Here are defect formation energy, maximum shift of a host atom and gap between filled and empty levels for 13 point defects in crystals that contain sulfur. The calculations used rVV10 and were carried out in the unnamed plane-wave code.

```
crystal,crystal structure,defect,defect formation energy (eV),max. shift of a host atom (Å),gap between filled and empty levels (eV)
ZrHf3S8,C2/m,"Hf vacancy (site 2 of 2), cell of 23 atoms",6.837,0.8,1.042
Al3Ga5Se4S4,P3m1,"S vacancy (site 2 of 4), cell of 47 atoms",3.147,0.2,0.513
SiSnS4,P-4m2,"Si-on-S antisite (next to 2 Si), cell of 24 atoms",2.568,0.1,0.361
CdSn5S6,Pm,"S-on-Sn antisite (site 3 of 5), cell of 24 atoms",1.860,0.4,0.280
Pt3SnSe4S4,P2/m,"Pt-on-Se antisite (next to 1 Pt and 2 Sn), cell of 24 atoms",1.006,0.2,0.212
WMo3S8,Imm2,"S vacancy (site 2 of 4), cell of 23 atoms",3.091,0.0,0.196
Sb6Te4Se4S,Cm,"S interstitial, cell of 31 atoms",1.007,0.9,0.106
PbSnS2,Amm2,"Sn-on-S antisite (1-fold site), cell of 24 atoms",3.304,0.2,0.000
HfPtSn2S8,P3m1,"Sn vacancy (site 1 of 2), cell of 35 atoms",2.970,2.0,0.000
ZrSnS4,P2/m,"Sn-on-S antisite (next to 2 Sn and 1 Zr), cell of 24 atoms",0.569,0.6,0.000
PdSeS,P2_1/c,"Pd-on-Se antisite, cell of 24 atoms",1.185,0.5,0.000
GeBiSbS4,R3m,"Ge-on-Bi antisite, cell of 28 atoms",0.175,0.3,0.000
Mo4Se7S,P3m1,"H interstitial, cell of 37 atoms",1.111,0.1,0.000
```

Sorting by gap between filled and empty levels gives no clear order in maximum shift of a host atom. The maximum shift of a host atom ranges from 0.0 Å for the S vacancy in WMo3S8 to 2.0 Å for the Sn vacancy in HfPtSn2S8. The defects here are neutral. Atoms are exchanged with the pure elements in computing their energies.